Calculations with HSE06 in VASP supplied the minimum direct gaps shown here for 14 crystals of four elements. Structures used here were relaxed beforehand with LDA. Values of mean atomic mass follow from the formula alone.

```
crystal              minimum direct gap (eV)  mean atomic mass (u)
LaAl2BiO6 (R32)                        3.990                 49.78
ScNbPb2O6 (Pmm2)                       3.418                 64.83
AlGa4As3P2 (R3m)                       1.968                 59.26
ScCdS2Cl (P2/m)                        2.027                 51.39
Sc2AlBiO6 (R3)                         4.145                 42.19
Al2Ga3Sb3As2 (R3m)                     0.477                 77.83
Cd2Sn2Se3S (R3m)                       0.826                 91.40
Al2Ga3As2P3 (R3m)                      2.236                 50.59
LuSc2AlO6 (R3)                         6.590                 38.79
Sc2TiGeO6 (R3)                         2.747                 30.64
Ba2TiSnO6 (Fm-3m)                      4.879                 53.72
Cs2NaScF6 (Fm-3m)                      9.615                 44.78
MgZnGe2O6 (R3)                         5.274                 33.09
Mg2CdHg2Te5 (I-4m2)                    1.409                120.02
```

Values of minimum direct gap range from 0.477 eV for Al2Ga3Sb3As2 up to 9.615 eV for Cs2NaScF6. Across the table, minimum direct gap mostly falls as mean atomic mass increases, so a higher mean atomic mass tends to mean a smaller minimum direct gap. For Ba2TiSnO6 (mean atomic mass 53.72 u, minimum direct gap 4.879 eV) and Sc2TiGeO6 (mean atomic mass 30.64 u, minimum direct gap 2.747 eV), the tendency fails: the higher mean atomic mass belongs to Ba2TiSnO6, yet its minimum direct gap is larger. Crystals that contain cadmium, 3 in all, reach a mean minimum direct gap of 1.421 eV. The remaining ones come to 4.122 eV.